The table lists gap between filled and empty levels and change in volume per atom for 8 carbon-doped crystals that contain nitrogen, calculated with r2SCAN+rVV10 in the unnamed code.

| crystal | crystal structure | defect | gap between filled and empty levels (eV) | change in volume (%) |
|---|---|---|---|---|
| Si3N4 | P6_3/m | C-doped, cell of 42 atoms | 1.66 | 0.97 |
| BN | P-6m2 | C-doped, cell of 48 atoms | 1.04 | 0.55 |
| ScAlIn3N5 | R3m | C-doped, cell of 30 atoms | 0.36 | 0.85 |
| Li2MnN2 | P-3m1 | C-doped, cell of 45 atoms | 0.17 | 0.69 |
| GaIn3AsN3 | Cm | C-doped, +1% biaxial strain in the (11-20) plane, cell of 32 atoms | 0.00 | 0.06 |
| AlGa5P3N3 | P3m1 | C-doped, cell of 36 atoms | 0.00 | −0.20 |
| Sc2AlN3 | P4/mmm | C-doped, cell of 48 atoms | 0.00 | 0.54 |
| GaAlN2 | P3m1 | C-doped, cell of 48 atoms | 0.00 | 0.54 |

3 crystals here contain gallium. Their gap between filled and empty levels averages 0.00 eV, against 0.65 eV for the others. A larger change in volume per atom is mostly found in crystals whose gap between filled and empty levels is larger. Compare C-doped BN and C-doped ScAlIn3N5: the gap between filled and empty levels is larger for C-doped BN (1.04 eV, against 0.36 eV), but the change in volume per atom is smaller (0.55 %, against 0.85 %).